A table of crystals that contain vanadium with their density of states near the Fermi level, Young's modulus, Debye temperature and phonon-limited resistivity at 300 K

Calculations with PBEsol in the unnamed code supply the density of states near the Fermi level, Young's modulus, Debye temperature and phonon-limited resistivity at 300 K of 7 crystals that contain vanadium, and these values make up the table below.

```
crystal,structure,DOS within 0.2 eV of the Fermi level (states/eV per atom),Young's modulus (GPa),elastic Debye temperature (K),resistivity from phonons at 300 K (μΩ cm)
TiV2Si6,C222,0.34,346.7,796.49,18
Ta2V2CN,P3m1,0.43,335.9,493.84,22
TiVB2,P4/mmm,0.38,307.8,763.54,7
NbVMo2,P4/mmm,0.67,225.6,408.86,5
ZrTiVC2,R3m,0.62,186.8,505.83,26
V5Ru,Cmmm,0.97,183.9,424.82,13
V7Cu,Im-3m,1.26,152.8,409.84,36
```

Of the crystals in the table, V7Cu has the highest density of states near the Fermi level, at 1.26 states/eV per atom, and TiV2Si6 the lowest, at 0.34 states/eV per atom. A general tendency may be observed here: the higher the density of states near the Fermi level, the lower, as a rule, the Young's modulus. The tendency does not hold in every case. Compare Ta2V2CN and TiVB2: the former has the higher density of states near the Fermi level (0.43 states/eV per atom against 0.38 states/eV per atom), but its Young's modulus is higher (335.9 GPa against 307.8 GPa). For the 3 crystals that contain titanium, the mean density of states near the Fermi level amounts to 0.45 states/eV per atom, compared with 0.83 states/eV per atom for the remainder of the table.